The table lists the volumes per atom of 9 crystals that contain tin, calculated with r2SCAN in GPAW. The mean atomic mass listed in the table follows from the formula of each crystal rather than from the computed results.

| crystal | structure | mean atomic mass (u) | volume per atom (Å³) |
|---|---|---|---|
| SnPb | P-6m2 | 162.95 | 38.26 |
| AuSn4 | Ccce | 134.36 | 25.45 |
| Cu2AuSn | P-6m2 | 110.69 | 17.67 |
| Ge3Sn | R3m | 84.15 | 25.79 |
| GeSn4C3 | P-4m2 | 72.94 | 18.66 |
| Ti3SnC2 | P6_3/mmc | 47.72 | 13.28 |
| Si6GeSn2C3 | Cm | 42.88 | 17.44 |
| GeSnO4 | I-4 | 42.56 | 18.70 |
| Si5Sn2C3 | Cm | 41.39 | 15.91 |

In general, a larger volume per atom goes with a higher mean atomic mass in this table, although the relation does not hold for every pair. An exception to this tendency is GeSnO4: its volume per atom is larger than that of Cu2AuSn (18.70 Å³ against 17.67 Å³), yet its mean atomic mass is lower (42.56 u against 110.69 u).

Although the volume per atom is almost equal for Cu2AuSn and Si6GeSn2C3, at 17.67 Å³ and 17.44 Å³, the mean atomic mass differs markedly: 110.69 u for Cu2AuSn against 42.88 u for Si6GeSn2C3. A mean volume per atom of 16.32 Å³ is obtained for the 4 crystals that contain carbon, compared with 25.17 Å³ for the others. Of all entries, SnPb has the largest volume per atom, at 38.26 Å³, and Ti3SnC2 the smallest, at 13.28 Å³.